# Volume per atom and density of crystals that contain hydrogen

Below are 7 crystals that contain hydrogen. The volume per atom and density shown for them are PBE results from VASP. Keep in mind that the mean atomic mass is not computed. It is fixed by the formula.

| crystal | structure | volume per atom (Å³) | density (g/cm³) | mean atomic mass (u) |
|---|---|---|---|---|
| Be3H2 | P4/mbm | 6.4 | 1.5 | 5.8 |
| CsBi2H4 | P4/mmm | 19.8 | 6.6 | 79.3 |
| Ca3H | Fm-3m | 35.4 | 1.4 | 30.3 |
| In2SiH2 | P6/mmm | 17.4 | 5.0 | 51.9 |
| LiTmH4 | Cmmm | 10.8 | 4.6 | 30.0 |
| In2H5 | I4/mmm | 18.8 | 3.0 | 33.5 |
| VH2 | fluorite | 6.2 | 4.7 | 17.7 |

The volume per atom and the mean atomic mass tend to move together. A larger volume per atom usually comes with a higher mean atomic mass. There can be exceptions. Not every pair follows this. For Ca3H, the volume per atom is 35.4 Å³, above the 17.4 Å³ of In2SiH2. But the mean atomic mass of Ca3H is 30.3 u, which is lower than the 51.9 u of In2SiH2. Ca3H has the largest volume per atom here, 35.4 Å³. VH2 has the smallest, 6.2 Å³.